## Calculated mean nearest-neighbour distance, minimum direct gap and surface energy of films that contain oxygen

The following table covers 10 films that contain oxygen. The mean nearest-neighbour distance, minimum direct gap and surface energy given there were calculated in SIESTA with PW91.

```
crystal        crystal structure    film  mean nearest-neighbour distance (Å)  minimum direct gap (eV)  surface energy (J/m²)
SnO2(100)                 rutile   9.6 Å                                 2.08                     1.07                   1.09
GeO2(0001)                P3_121   7.7 Å                                 1.79                     2.44                   0.86
Au2O3(010)                  Fdd2  13.0 Å                                 2.01                     0.22                   1.23
MgZnO2(11-20)               P3m1   4.9 Å                                 1.94                     2.25                   1.30
BaO2(001)                 I4/mmm  10.4 Å                                 1.91                     2.54                   0.27
YTaO4(010)                  P2/c   5.4 Å                                 1.95                     4.64                   0.63
MgO(001)               rock salt   6.3 Å                                 2.12                     3.66                   1.02
Al2O3(100)                  C2/m  17.4 Å                                 1.80                     4.46                   0.85
ZrSiO4(110)                F-43m  11.7 Å                                 1.69                     1.17                   1.41
ZnO(10-10)              wurtzite  11.4 Å                                 1.95                     1.11                   1.07
```

At 4.64 eV, the minimum direct gap of YTaO4(010) is the largest in the table. That of Au2O3(010), at 0.22 eV, is the smallest. There is a general tendency for the surface energy to be lower where the minimum direct gap is larger. This does not hold for MgZnO2(11-20) and SnO2(100). The minimum direct gap of MgZnO2(11-20) is larger, at 2.25 eV against 1.07 eV, but its surface energy is higher, at 1.30 J/m² against 1.09 J/m². Comparing Al2O3(100) with BaO2(001) gives a further counterexample: the minimum direct gap is 4.46 eV for Al2O3(100) and 2.54 eV for BaO2(001), whereas the surface energy is 0.85 J/m² for Al2O3(100) and 0.27 J/m² for BaO2(001), so the surface energy of Al2O3(100) is higher despite its larger minimum direct gap.